# Computed band gap, electron affinity and ionisation energy of selected films with (110) faces

The table below gives the band gap, electron affinity and ionisation energy of 7 films with (110) faces, which I calculated with vdW-DF in SIESTA 5.4.2. Structural relaxation was done separately, with PBE, before these runs.

| crystal | crystal structure | film | band gap (eV) | electron affinity (eV) | ionisation energy (eV) |
|---|---|---|---|---|---|
| Li3As(110) | Fm-3m | 6.5 Å | 0.7 | 3.3 | 4.00 |
| Ba2CaMoO6(110) | Fm-3m | 6.0 Å | 2.5 | 2.1 | 4.60 |
| SiC(110) | zinc blende | 18.6 Å, H-capped | 1.9 | 3.4 | 5.36 |
| GaN(110) | zinc blende | 4.8 Å | 1.2 | 4.4 | 5.60 |
| AgGaS2(110) | I-42d | 4.1 Å | 2.6 | 3.7 | 6.29 |
| V2Cd2O7(110) | C2/m | 16.6 Å | 2.6 | 4.6 | 7.17 |
| BiVO4(110) | I4_1/amd | 5.2 Å | 3.2 | 4.5 | 7.64 |

The band gap ranges from 0.7 eV for Li3As(110) to 3.2 eV for BiVO4(110). Where the ionisation energy is higher, the band gap tends to be larger too. GaN(110) and Ba2CaMoO6(110) go against this: GaN(110) has the higher ionisation energy of the two (5.60 eV against 4.60 eV), yet its band gap is smaller (1.2 eV against 2.5 eV). Among the 3 entries that contain oxygen, the band gap averages 2.8 eV. The remaining crystals average 1.6 eV.